Exercise on films with (100) faces: ionisation energy and electron affinity

We start from 9 films with (100) faces. For each of them the table gives the ionisation energy and electron affinity, calculated at the r2SCAN level with VASP. We did not relax the structures again, since they had already been relaxed with PBEsol.

<table>
<tr><th>crystal</th><th>crystal structure</th><th>film</th><th>ionisation energy (eV)</th><th>electron affinity (eV)</th></tr>
<tr><td>ScBSe3(100)</td><td>I-4m2</td><td>7.2 Å</td><td>5.8</td><td>5.69</td></tr>
<tr><td>Zn3CdHgSe5(100)</td><td>Imm2</td><td>8.2 Å</td><td>5.7</td><td>4.09</td></tr>
<tr><td>Al2In3P5(100)</td><td>I-4m2</td><td>4.0 Å</td><td>5.6</td><td>3.65</td></tr>
<tr><td>ZnCd4Se2S3(100)</td><td>Imm2</td><td>4.1 Å</td><td>6.1</td><td>3.59</td></tr>
<tr><td>NaAlSi(100)</td><td>P4/nmm</td><td>16.4 Å</td><td>3.4</td><td>3.39</td></tr>
<tr><td>Si5C(100)</td><td>I-4m2</td><td>3.6 Å, H-capped</td><td>4.5</td><td>3.32</td></tr>
<tr><td>Pb2SeS(100)</td><td>P4/nmm</td><td>4.3 Å</td><td>5.0</td><td>3.08</td></tr>
<tr><td>K3AuGe4(100)</td><td>Pmmn</td><td>9.9 Å</td><td>2.9</td><td>2.87</td></tr>
<tr><td>Sc3AlN4(100)</td><td>I4/mmm</td><td>8.8 Å</td><td>3.7</td><td>2.83</td></tr>
</table>

No crystal in the table exceeds ScBSe3(100) in electron affinity (5.69 eV), and none falls below Sc3AlN4(100) (2.83 eV). Compare the electron affinity with the ionisation energy: where one is larger, the other is usually higher too. The tendency does not hold for Zn3CdHgSe5(100) and ZnCd4Se2S3(100). The electron affinity of Zn3CdHgSe5(100) is larger, 4.09 eV against 3.59 eV, but its ionisation energy, 5.7 eV, is lower than that of ZnCd4Se2S3(100), 6.1 eV.